## Calculated density and volume per atom of crystals that contain silver

The following table contains the calculated density and volume per atom for 17 crystals that contain silver. All values were obtained with PET-OMat-S in UPET 0.3.1.

| crystal | structure | density (g/cm³) | volume per atom (Å³) |
|---|---|---|---|
| LiAg2H6 | P321 | 4.6 | 9.178 |
| Li2AgAuPd2O4 | Pmm2 | 7.7 | 12.872 |
| Al2Cu2Ag2Au3 | P3m1 | 11.5 | 15.891 |
| K2GaAgF6 | Fm-3m | 3.8 | 16.337 |
| Ag3Ir | Pmm2 | 12.8 | 16.723 |
| AgPdPt4Sn2 | R3m | 14.9 | 17.164 |
| AgSi2 | I4/mcm | 5.2 | 17.469 |
| LiMgAg2 | P4/mmm | 5.9 | 17.490 |
| Ag3Pd3Sn2 | R-3m | 10.2 | 17.996 |
| Na12CuAgAu2O8 | Amm2 | 3.7 | 18.318 |
| CuAg2Au3Sn2 | Pn-3m | 12.0 | 19.085 |
| CeCuAgGe2 | I-4m2 | 7.9 | 19.192 |
| Hf2Ag | I4/mmm | 12.4 | 20.744 |
| Ag3BrCl2 | P-6m2 | 5.6 | 23.316 |
| Ag2S | Pn-3m | 5.1 | 26.861 |
| CuAg3I4 | R-3m | 6.7 | 27.556 |
| RbAgCl2 | P-3m1 | 3.8 | 28.521 |

With 28.521 Å³, RbAgCl2 showed the largest volume per atom of all entries. At the other end, the volume per atom of LiAg2H6 was 9.178 Å³. The data gave no indication that the density and the volume per atom were related. The relation used was density = 1.6605 × (mean atomic mass in u) / (volume per atom in Å³), with the density in g/cm³. Although the density of AgSi2 (5.2 g/cm³) was close to that of Ag2S (5.1 g/cm³), the volume per atom differed markedly, at 17.469 Å³ against 26.861 Å³.